# Crystals of space group R3 and their computed effective hole mass, mean nearest-neighbour distance and minimum direct gap

The table below covers 13 crystals of space group R3. For each one it gives the effective hole mass, mean nearest-neighbour distance and minimum direct gap as I computed them with PBE in the unnamed plane-wave code.

```
crystal	hole mass (mₑ)	mean nearest-neighbour distance (Å)	minimum direct gap (eV)
MgTi2GeO6	6.19	1.940	2.10
Sc2AlBiO6	3.07	2.020	2.63
LuAl3O6	2.41	1.915	4.97
Al3InO6	2.27	1.911	3.60
Zn2SiSnO6	2.17	1.883	2.28
Mg2TiSiO6	1.69	1.871	3.45
Mg2TiGeO6	1.65	1.917	3.24
Mg2ZrSnS6	1.14	2.543	1.03
Na2Ta2S3O3	0.78	2.205	1.35
Al3GaIn4S12	0.70	2.445	1.06
Sc2AlN3	0.54	1.998	2.34
Mg5ZnSe6	0.50	2.547	2.27
AlGa5N6	0.45	1.940	2.08
```

I see a tendency for a larger mean nearest-neighbour distance to come with a smaller minimum direct gap, with a few entries that don't follow it. I'd point to Mg2TiGeO6 and Zn2SiSnO6 as one exception. The mean nearest-neighbour distance is 1.917 Å for Mg2TiGeO6 and 1.883 Å for Zn2SiSnO6, while the minimum direct gap is 3.24 eV for Mg2TiGeO6 and 2.28 eV for Zn2SiSnO6, so the minimum direct gap of Mg2TiGeO6 is larger despite its larger mean nearest-neighbour distance. Another exception is Mg5ZnSe6: its mean nearest-neighbour distance is larger than that of Na2Ta2S3O3 (2.547 Å against 2.205 Å), yet its minimum direct gap is larger (2.27 eV against 1.35 eV). I get the largest mean nearest-neighbour distance for Mg5ZnSe6, 2.547 Å, and the smallest mean nearest-neighbour distance for Mg2TiSiO6, 1.871 Å. The mean nearest-neighbour distance of LuAl3O6 (1.915 Å) is very close to that of Mg2TiGeO6 (1.917 Å). Their minimum direct gap is not: I get 4.97 eV and 3.24 eV.